**Calculated change in volume per atom and distance to the site's neighbours for point defects in crystals that contain nitrogen**

The table below gives change in volume per atom and distance to the site's neighbours for 14 point defects in crystals that contain nitrogen, all calculated with CHGNet 0.3.0 using the chgnet package.

| crystal | crystal structure | defect | change in volume (%) | mean distance to neighbours (Å) |
|---|---|---|---|---|
| Mg3BN3 | P6_3/mmc | Fe-doped, cell of 42 atoms | -0.52 | 2.04 |
| Ge3N4 | P6_3/m | O-doped, cell of 42 atoms | 0.05 | 1.95 |
| HfN | rock salt | 6.25% Zr | 0.29 | 2.30 |
| AlGaInN3 | P3m1 | C-doped, cell of 36 atoms | 0.48 | 2.09 |
| YSc2N3 | Immm | 6.67% C | 0.68 | 2.38 |
| Ga4AsPN2 | P3m1 | 6.25% Cd | 0.76 | 2.28 |
| Y2Sc3N5 | Immm | 10% C | 0.82 | 2.40 |
| CrWN2 | Pmm2 | 25% Ta | 0.95 | 2.18 |
| Fe2N | P-31m | 16.7% Al | 1.31 | 1.94 |
| WN | WC type | 5.56% Sb | 1.50 | 2.41 |
| BN | zinc blende | Zn-doped, cell of 54 atoms | 2.16 | 1.82 |
| Al3Ga2InN6 | P3m1 | S-doped, cell of 36 atoms | 3.80 | 2.33 |
| Ga2In2As3N | Pm | 25% Sn | 3.94 | 2.32 |
| GaAlN2 | P3m1 | 25% O, +0.5% biaxial strain in the (0001) plane | 4.62 | 2.08 |

In this set, change in volume per atom and distance to the site's neighbours do not seem to be related in any clear way. Distance to the site's neighbours ranges from 1.82 Å for Zn-doped BN up to 2.41 Å for WN with 5.56% Sb.